For 16 crystals that contain cobalt, the Poisson's ratio, formation energy and minimum optical phonon frequency were calculated with SevenNet-0 using SevenNet. The results are tabulated below.

| crystal | structure | Poisson's ratio | formation energy (eV/atom) | min. optical phonon at Γ (cm⁻¹) |
|---|---|---|---|---|
| Ti2FeCoSb2 | R3m | 0.35 | −0.585 | 74.7 |
| Al3Co2Ag | Cm | 0.35 | −0.282 | 91.9 |
| Al6CoNiRu4 | Cmmm | 0.36 | −0.703 | 75.5 |
| Al5CoCu3 | P2/m | 0.36 | −0.034 | −101.1 |
| Fe2CoNi | R-3m | 0.36 | −0.022 | 80.8 |
| CoPt2RuSi4 | Pm | 0.36 | −0.657 | 61.5 |
| Al3CoNiRu | P4mm | 0.37 | −0.704 | 101.6 |
| BeFeCoSi | F-43m | 0.37 | −0.516 | 120.4 |
| VCo2NiSi2 | Pmc2_1 | 0.37 | −0.545 | 93.7 |
| Co3NiCu | R3m | 0.39 | 0.052 | 63.9 |
| AlCoNi | half-Heusler | 0.39 | −0.013 | 214.0 |
| TaCo5IrMo | Amm2 | 0.40 | −0.218 | 67.8 |
| Fe2CoPd | P-6m2 | 0.41 | −0.005 | 42.2 |
| CoNiRu2Si4 | Cmmm | 0.42 | −0.481 | −42.7 |
| FeCo2Pb | Heusler | 0.43 | 0.315 | 138.8 |
| CoNiW2 | Pmmm | 0.44 | −0.008 | 16.7 |

Of all entries, AlCoNi gave the highest minimum optical phonon frequency (214.0 cm⁻¹) and Al5CoCu3 the lowest (−101.1 cm⁻¹). Across the entries, the minimum optical phonon frequency and the Poisson's ratio varied without a clear pattern between them.

The phonon frequencies were listed in the table, with imaginary frequencies given as negative values. Any such value showed that the structure was unstable in the form computed.